Calculated values only: band gaps of 8 crystals that contain silver, obtained with the unnamed code at the r2SCAN+rVV10 level. Mean atomic mass follows from the chemical formula alone and is given for comparison.

```
crystal	structure	mean atomic mass (u)	band gap (eV)
Cs2AgAuCl6	I4/mmm	78	0.48
AgI	rock salt	117	1.08
TcAgO4	I4_1/a	45	1.56
AgO	P2_1/c	62	0.11
LaAgS2	R-3m	78	2.53
AgO	I4_1/a	62	0.18
AgNO3	R3m	34	1.97
AgCl	CsCl type	72	1.20
```

Within this set, the band gap cannot be read off from the mean atomic mass. Between AgO (P2_1/c) (0.11 eV) and LaAgS2 (2.53 eV) lies the whole spread of band gap in this table.